I ran PBEsol calculations in the unnamed code on 13 crystals that contain scandium, and the table below collects their shear modulus, effective electron mass and band gap.

| crystal | structure | shear modulus (GPa) | electron mass (mₑ) | band gap (eV) |
|---|---|---|---|---|
| Sc3Al2GaN6 | C2/m | 162.2 | 0.2 | 0.69 |
| Y2Sc4AlGaN8 | Cmmm | 130.7 | 0.3 | 0.37 |
| Sc4Ga3InN8 | P2/m | 128.8 | 0.1 | 0.81 |
| Y3Sc2GaN6 | C2/m | 107.8 | 0.2 | 0.38 |
| ScZnAlO4 | Imma | 85.8 | 0.4 | 3.38 |
| ScZn2Al2InO8 | C2/m | 81.1 | 0.3 | 2.72 |
| ScGaO3 | R3 | 79.7 | 0.5 | 3.96 |
| Sc3Al3Ga3In2BN12 | P3 | 71.4 | 0.2 | 1.72 |
| LuSc2AlO6 | P-6m2 | 66.2 | 0.6 | 3.46 |
| ScInN2 | Pmn2_1 | 45.9 | 0.3 | 1.53 |
| LuY2ScO6 | Cm | 34.7 | 1.5 | 3.90 |
| Y2ScAg3O6 | C2/m | 33.8 | 0.6 | 2.42 |
| ScPSe2S2 | C2 | 15.2 | 0.8 | 0.84 |

I find the highest shear modulus for Sc3Al2GaN6 (162.2 GPa) and the lowest for ScPSe2S2 (15.2 GPa). Crystals with a higher shear modulus mostly have a smaller effective electron mass, though not in every case. I note an exception in Y2Sc4AlGaN8 and Sc3Al3Ga3In2BN12. The shear modulus is 130.7 GPa for Y2Sc4AlGaN8 and 71.4 GPa for Sc3Al3Ga3In2BN12, and the effective electron mass is 0.3 mₑ and 0.2 mₑ, so the effective electron mass of Y2Sc4AlGaN8 is larger. Mean shear modulus: 113.4 GPa for the 6 crystals that contain gallium, 51.8 GPa for all others.